Calculated volume per atom, elastic constant C11 and Young's modulus for crystals of space group P3m1

The table lists the volume per atom, elastic constant C11 and Young's modulus of 17 crystals of space group P3m1, as calculated with PET-MAD-S 1.6 in UPET 0.3.1.

```
crystal	volume per atom (Å³)	C11 (GPa)	Young's modulus (GPa)
Cd6TeSeS4	27.369	75	42.1
Ga4In2Sb4AsP	28.237	98	75.2
TaWMoP3	14.879	313	301.9
In3SbP2	28.565	92	66.6
Ga3InSb4	30.425	85	67.8
B8Sb3As2P3	14.562	289	256.9
AlGa3In2P6	22.069	132	104.0
Al2GaSb3	29.344	92	67.9
Si7Ge2Sn7	26.617	96	73.3
Zr2TaSiC4	14.293	277	194.7
Si4GeC5	10.666	456	399.0
AlGaAg2Te4	31.340	59	30.3
InAuSe2	28.083	89	28.9
YScAlN3	11.364	356	300.3
Ge5PbC6	12.936	339	294.7
In2CS	20.907	142	82.5
Nb2V2CN3	9.871	521	499.6
```

The Young's modulus mostly increases along with the elastic constant C11. This does not hold for InAuSe2 and Cd6TeSeS4. The elastic constant C11 of InAuSe2 is higher, 89 GPa against 75 GPa, while its Young's modulus is lower, 28.9 GPa against 42.1 GPa.